# Table of estimated Vickers hardness and lattice parameter a for crystals of space group P-4m2 that contain antimony

The table lists the estimated Vickers hardness and lattice parameter a of 7 crystals of space group P-4m2 that contain antimony, calculated with PBEsol in Quantum ESPRESSO.

```
crystal      estimated Vickers hardness (GPa)  a (Å)
Ga2SbP                                      6   4.08
Al2SbP                                      5   4.10
B2SbAs                                     16   3.53
In2SbP                                      4   4.38
Al3GaSb4                                    5   4.35
GaAlSb2                                     5   4.34
Al3GaSb2As2                                 5   4.19
```

The lattice parameter a tends to fall as the estimated Vickers hardness rises.